Calculations with PET-MAD-S 1.6 in UPET 0.3.1 give the outward shift of the neighbours and defect formation energy of the 15 tantalum vacancies in crystals that contain carbon listed here.

| crystal | crystal structure | defect | mean outward shift of neighbours (Å) | defect formation energy (eV) |
|---|---|---|---|---|
| TiTa2NbC4 | R3m | Ta vacancy (site 2 of 2), cell of 31 atoms | 0.018 | 4.55 |
| TiTa3C4 | Cmmm | Ta vacancy (site 1 of 2), cell of 31 atoms | 0.034 | 5.04 |
| HfTa2Mo2C5 | C2/m | Ta vacancy, cell of 29 atoms | 0.039 | 3.88 |
| TaSi2C3 | P3m1 | Ta vacancy (site 1 of 2), cell of 47 atoms | 0.043 | 3.44 |
| TaSi4C5 | P3m1 | Ta vacancy, cell of 39 atoms | 0.043 | 4.13 |
| Ta4C3 | R3m | Ta vacancy (site 4 of 4), cell of 27 atoms | 0.049 | 4.07 |
| HfTaC2 | R-3m | Ta vacancy, cell of 31 atoms | 0.051 | 5.94 |
| Hf2Ta3C5 | C2/m | Ta vacancy (site 2 of 2), cell of 29 atoms | 0.066 | 5.40 |
| TaNbC | P3m1 | Ta vacancy, cell of 26 atoms | 0.077 | 4.75 |
| TiTa3Nb2C3 | Cm | Ta vacancy (site 3 of 3), cell of 26 atoms | 0.084 | 4.64 |
| Ta2Mo2CN3 | P3m1 | Ta vacancy (next to 6 N), cell of 31 atoms | 0.104 | 3.08 |
| Ta3Nb3C2N4 | Cm | Ta vacancy (next to 1 C and 5 N), cell of 35 atoms | 0.107 | 2.14 |
| ZrTaCN | P3m1 | Ta vacancy, cell of 35 atoms | 0.115 | 5.07 |
| TaMoC2 | P-6m2 | Ta vacancy, cell of 35 atoms | 0.126 | 4.87 |
| TaC | P6_3mc | Ta vacancy (site 2 of 2), cell of 31 atoms | 0.235 | 3.92 |

- The outward shift of the neighbours does not follow the defect formation energy in any clear way for these crystals.
- The outward shift of the neighbours ranges from 0.018 Å for the Ta vacancy in TiTa2NbC4 to 0.235 Å for the Ta vacancy in TaC.
- For the Ta vacancy in HfTa2Mo2C5 the defect formation energy is 3.88 eV and for the Ta vacancy in TaC it is 3.92 eV, almost the same. Their outward shift of the neighbours, at 0.039 Å and 0.235 Å, is clearly different.

The energies assume neutral defects and take the pure elements as the source and sink of the exchanged atoms.